### Results for crystals of two elements: densities of states near the Fermi level

This table collects calculated values of densities of states near the Fermi level for 16 crystals of two elements. The calculations used PBEsol as implemented in GPAW 26.7.0 with local orbitals. The mean atomic mass in the table comes from the chemical formula, not from the calculations.

| crystal | structure | DOS within 0.2 eV of the Fermi level (states/eV per atom) | mean atomic mass (u) |
|---|---|---|---|
| AuPb4 | Fd-3m | 0.5 | 205.15 |
| PtPb4 | P4/nbm | 0.5 | 204.78 |
| CoPb | P6/mmm | 0.7 | 133.07 |
| CuW | CsCl type | 1.1 | 123.69 |
| HfC | rock salt | 0.1 | 95.25 |
| Co6Ir | R-3 | 1.5 | 77.97 |
| Co7Pt | Fm-3m | 1.2 | 75.95 |
| SiSn | P3m1 | 0.2 | 73.40 |
| NbCo2 | cubic Laves | 1.6 | 70.26 |
| YCo2 | cubic Laves | 1.3 | 68.92 |
| Nb2B | I4/mcm | 0.6 | 65.54 |
| GaFe3 | P6_3/mmc | 0.8 | 59.31 |
| SnO2 | fluorite | 0.0 | 50.24 |
| Mn2S3 | R-3c | 0.6 | 41.21 |
| AlP | P6_3/mmc | 0.2 | 28.98 |
| LiMg7 | P-6m2 | 0.3 | 22.13 |

The density of states near the Fermi level and the mean atomic mass show no clear relation in this table. For the 5 crystals that contain cobalt, the mean density of states near the Fermi level is 1.3 states/eV per atom. It is 0.4 states/eV per atom for all other crystals.